Crystals that contain calcium: band gaps from calculations

What you see in the table are the band gaps of 11 crystals that contain calcium, calculated with PBE using CP2K. One thing to keep in mind is that the structures were relaxed with r2SCAN before these calculations were done. We didn't compute the mean atomic mass. It is set by the formula of each crystal. Keep in mind that PBE usually gives band gaps smaller than measured.

```
crystal     structure  mean atomic mass (u)  band gap (eV)
CaF2         fluorite                  26.0           7.36
CaZrO3           Pnma                  35.9           2.42
CaHfAl2O6      P4/mmm                  36.9           2.25
CaSn2O5          Cmcm                  44.7           1.59
Ca4CBr4        I4/mmm                  54.7           0.24
CaZn2Sb2        P-3m1                  82.9           0.00
CaTe2            Pa-3                  98.4           1.73
CaPt            P2_13                 117.6           0.00
CaPb3      Cu3Au type                 165.4           0.00
CaAu5           F-43m                 170.8           0.00
SrCaPb6        P4/mmm                 171.4           0.00
```

Roughly speaking, the crystals with the higher mean atomic mass are the ones with the smaller band gap, though there are exceptions. One pair that breaks the pattern is CaTe2 and Ca4CBr4. The mean atomic mass of CaTe2 is 98.4 u and that of Ca4CBr4 is 54.7 u, yet the band gap of CaTe2, 1.73 eV, is larger than the 0.24 eV of Ca4CBr4.